Table of formation energy and mean nearest-neighbour distance for crystals of space group Imm2

Below are 8 crystals of space group Imm2 with their formation energy and mean nearest-neighbour distance. The values come from calculations with rVV10, run in the unnamed code. The mean atomic mass is not a calculated result. It follows from the formula.

| crystal | formation energy (eV/atom) | mean atomic mass (u) | mean nearest-neighbour distance (Å) |
|---|---|---|---|
| WMo3Te8 | -0.1288 | 124 | 2.77 |
| WMo3Se8 | -0.5611 | 92 | 2.57 |
| TaMo3S8 | -1.0087 | 60 | 2.45 |
| MgCd2Pb3O6 | -1.2731 | 81 | 2.22 |
| B2PN | -0.0882 | 17 | 1.62 |
| ScB3N4 | -0.5324 | 17 | 1.52 |
| AlB3N4 | -0.9099 | 14 | 1.51 |
| B3SbN4 | -0.0764 | 26 | 1.49 |

Most pairs of crystals follow one pattern. The one with the larger mean nearest-neighbour distance also has the higher mean atomic mass. One exception is B2PN against B3SbN4. B2PN has the larger mean nearest-neighbour distance (1.62 Å against 1.49 Å), but its mean atomic mass is lower: 17 u against 26 u. The mean nearest-neighbour distance is largest for WMo3Te8 (2.77 Å) and smallest for B3SbN4 (1.49 Å).